## Net spin moment per atom and band gap on the k-point mesh: values for crystals that contain silicon

Listed here are 12 crystals that contain silicon with their net spin moment per atom and band gap on the k-point mesh. The values were calculated with PBE+U, using VASP 6.6.1. Gaps under 0.1 eV are given as zero.

| crystal | net moment per atom (μB) | gap on the k-point mesh (eV) |
|---|---|---|
| SrMnSi3O9 (P-6c2) | 0.00 | 2.1 |
| Na2Co2Si2O7 (Ama2) | 0.00 | 3.0 |
| RbFeSi3O8 (C2) | 0.00 | 3.4 |
| Na2Co5Si4O14 (P-1) | 0.12 | 2.6 |
| Li2CrSiO5 (Pmn2_1) | 0.22 | 1.2 |
| Rb2Fe2Si2O7 (P-31m) | 0.61 | 0.2 |
| MnCu2SiO4 (Pc) | 0.62 | 0.8 |
| EuSi2Ge4 (Cmcm) | 1.02 | 0.0 |
| Na2GdSi4 (Ima2) | 1.07 | 0.0 |
| Eu2Rh5Si4 (Fmmm) | 1.29 | 0.0 |
| GdPt2Si2 (P4/nmm) | 1.47 | 0.0 |
| Eu4Rh6RuSi6 (Im-3m) | 1.61 | 0.0 |

There is a general tendency for the band gap on the k-point mesh to be smaller in crystals with a larger net spin moment per atom. Compared with SrMnSi3O9, Na2Co5Si4O14 has the larger net spin moment per atom (0.12 μB against 0.00 μB) and yet the larger band gap on the k-point mesh (2.6 eV against 2.1 eV). Crystals that contain oxygen, 7 in number, show a mean band gap on the k-point mesh of 1.9 eV, compared with 0.0 eV for the rest.

Whether every one of these crystals can actually be made is not shown by such calculations. Some are known only on paper.